Table of outward shift of the neighbours and maximum shift of a host atom for cobalt vacancies

This table covers 17 cobalt vacancies. For each crystal it gives outward shift of the neighbours and maximum shift of a host atom, as calculated with PBEsol in VASP.

| crystal | crystal structure | defect | mean outward shift of neighbours (Å) | max. shift of a host atom (Å) |
|---|---|---|---|---|
| BaCoO3 | P6_3/mmc | Co vacancy, cell of 29 atoms | 0.171 | 0.209 |
| CoRh2O4 | spinel | Co vacancy, cell of 27 atoms | 0.160 | 0.161 |
| CoNi2O3 | P-3m1 | Co vacancy, cell of 23 atoms | 0.149 | 0.149 |
| ZnCoSiO4 | Imma | Co vacancy, cell of 27 atoms | 0.080 | 0.096 |
| Co2P | I4/mmm | Co vacancy, +1.5% biaxial strain in the (001) plane, cell of 23 atoms | 0.025 | 0.051 |
| Co3S4 | Fd-3m | Co vacancy (4-fold site), cell of 27 atoms | 0.025 | 0.048 |
| TaCo2Rh | P4/mmm | Co vacancy, cell of 31 atoms | -0.007 | 0.059 |
| Co3NiSi8 | Cmmm | Co vacancy (site 2 of 2), cell of 23 atoms | -0.034 | 0.054 |
| CoAs2 | P2_1/c | Co vacancy, cell of 35 atoms | -0.042 | 0.166 |
| NbCo2 | cubic Laves | Co vacancy, cell of 23 atoms | -0.055 | 0.058 |
| LiCoAs | P4/nmm | Co vacancy, cell of 23 atoms | -0.056 | 0.180 |
| TaNbCo4 | F-43m | Co vacancy, cell of 23 atoms | -0.060 | 0.066 |
| Fe7Co | Im-3m | Co vacancy, cell of 31 atoms | -0.064 | 0.064 |
| Al3CoNiRh | Immm | Co vacancy (site 1 of 2), cell of 23 atoms | -0.069 | 0.090 |
| VCoSi | I-4m2 | Co vacancy, −1% biaxial strain in the (001) plane, cell of 23 atoms | -0.082 | 0.198 |
| FeCo | CsCl type | Co vacancy, cell of 31 atoms | -0.089 | 0.089 |
| SrCo2P2 | I4/mmm | Co vacancy, cell of 24 atoms | -0.177 | 0.184 |

The outward shift of the neighbours ranges from -0.177 Å for the Co vacancy in SrCo2P2 to 0.171 Å for the Co vacancy in BaCoO3. In this table the outward shift of the neighbours and the maximum shift of a host atom show no clear relation. Crystals that contain oxygen number 4. Their outward shift of the neighbours averages 0.140 Å. The rest average -0.053 Å. Compare the Co vacancy in NbCo2 and the Co vacancy in LiCoAs. Their outward shift of the neighbours is almost equal: -0.055 Å and -0.056 Å. Their maximum shift of a host atom is not: 0.058 Å and 0.180 Å.